Computed values of mean nearest-neighbour distance and bulk modulus for crystals of space group Pmmm that contain oxygen

This table holds calculated mean nearest-neighbour distance and bulk modulus for 11 crystals of space group Pmmm that contain oxygen. I ran the calculations in MACE at the MACE-MPA-0 level. The mean atomic mass is listed for reference and follows from the formula alone.

```
crystal,mean atomic mass (u),mean nearest-neighbour distance (Å),bulk modulus (GPa)
Li7InO4,18.9,1.9300,56
InSnBrO3,60.2,2.1540,97
VMn3O8,28.6,1.9249,135
SiGeSn6O16,44.5,1.9524,184
TiGeO4,30.7,1.9273,189
ZrHfGe2O8,45.2,1.9847,189
HfGeO4,52.5,1.9784,190
ZrGeO4,38.0,1.9877,193
ZrHfTiNbO8,44.9,2.0507,205
HfIr2WO8,72.9,2.0354,218
ZrHf3C3O,84.8,2.2859,261
```

No crystal here has a mean nearest-neighbour distance above that of ZrHf3C3O (2.2859 Å) or below that of VMn3O8 (1.9249 Å). The mean nearest-neighbour distance tends to grow with the mean atomic mass, with some exceptions. I note HfGeO4 and ZrGeO4 as one departure from the rule. The mean atomic mass of HfGeO4 (52.5 u) is higher than that of ZrGeO4 (38.0 u), and still its mean nearest-neighbour distance, 1.9784 Å, is smaller than 1.9877 Å. One element changes down its group in TiGeO4 1.9273 Å, ZrGeO4 1.9877 Å, HfGeO4 1.9784 Å, and the mean nearest-neighbour distance follows no single direction. I cannot tell from these calculations whether every crystal listed here can be made. Some are known only on paper.